Let me start with what is in the table: 16 crystals of three elements and their formation energy, volume per atom and net spin moment per atom, each value from a VASP calculation with PBE.

\begin{tabular}{lrrrr}
\hline
crystal & structure & formation energy (eV/atom) & volume per atom (Å³) & net moment per atom (μB) \\
\hline
LuCo2P2 & I4/mmm & -0.95 & 13.5 & 0.0 \\
Hf10VSb5 & I422 & -0.42 & 21.3 & 0.0 \\
YMn4Si4 & P4\_2/n & -0.35 & 14.6 & 0.1 \\
Cr3FeSi4 & R3 & -0.34 & 11.9 & 0.3 \\
La2MnSn4 & Cmmm & -0.33 & 26.9 & 0.6 \\
La12CdNi6 & Im-3 & -0.28 & 28.1 & 0.0 \\
YCr4B4 & Ccce & -0.21 & 10.8 & 0.0 \\
Y2Fe17B3 & R-3m & -0.09 & 12.4 & 1.6 \\
Mn3CoTe4 & C2/m & -0.08 & 21.5 & 0.3 \\
NiAsP4 & Pna2\_1 & -0.03 & 17.1 & 0.0 \\
In4Ni3Cu5 & P6\_3/mmc & -0.02 & 14.8 & 0.0 \\
Cr3W3B & Fd-3m & 0.00 & 12.9 & 0.0 \\
Li4Co3Ge & R32 & 0.07 & 13.2 & 0.4 \\
Sc9V4Fe & P6\_3/mmc & 0.10 & 20.2 & 0.0 \\
SrFe3Ge & P4/nmm & 0.13 & 17.6 & 1.3 \\
Ni3Ir9C5 & P-62m & 0.56 & 11.6 & 0.2 \\
\hline
\end{tabular}

If we look down the formation energy column, Ni3Ir9C5 has the highest formation energy, 0.56 eV/atom, while LuCo2P2 has the lowest formation energy, −0.95 eV/atom. There is no obvious connection in this table between the formation energy of a crystal and its net spin moment per atom. Keep in mind that volumes from PBE are usually a bit larger than measured ones, which makes the densities slightly too low.